Crystals that contain tungsten: density of states near the Fermi level and density

For 15 crystals that contain tungsten, the table gives density of states near the Fermi level and density. The values come from r2SCAN+rVV10 calculations that I run in VASP.

| crystal | DOS within 0.2 eV of the Fermi level (states/eV per atom) | density (g/cm³) |
|---|---|---|
| WSn2Se3S3 (P3m1) | 0.177 | 6.1 |
| NbW2Si6 (C222) | 0.228 | 8.5 |
| WSeS (P6_3mc) | 0.322 | 8.4 |
| WS2 (CdI2 type) | 0.364 | 7.6 |
| W6Mo (Fmmm) | 0.412 | 18.2 |
| NbWSeS3 (P3m1) | 0.442 | 6.4 |
| TaWTeSe3 (P3m1) | 0.489 | 8.9 |
| TiWN2 (R-3m) | 0.500 | 11.1 |
| Ir3W (P6_3/mmc) | 0.510 | 21.9 |
| VWSi2 (Pmm2) | 0.518 | 8.7 |
| WMo6 (Fmmm) | 0.518 | 11.5 |
| WMo3N2 (Imm2) | 0.531 | 11.5 |
| TaW3 (Ama2) | 0.606 | 18.3 |
| WN (wurtzite) | 0.648 | 14.1 |
| ReW2 (Fmmm) | 0.680 | 20.0 |

ReW2 has the highest density of states near the Fermi level in the table, 0.680 states/eV per atom, and WSn2Se3S3 the lowest, 0.177 states/eV per atom. The density and the density of states near the Fermi level mostly go together. A higher density usually comes with a higher density of states near the Fermi level. Compare W6Mo with VWSi2. The density is 18.2 g/cm³ for W6Mo and 8.7 g/cm³ for VWSi2. The density of states near the Fermi level is 0.412 states/eV per atom and 0.518 states/eV per atom. So W6Mo has the higher density and yet the lower density of states near the Fermi level. Of the crystals in the table, 4 contain sulfur. Their mean density of states near the Fermi level is 0.326 states/eV per atom, against 0.513 states/eV per atom for the others.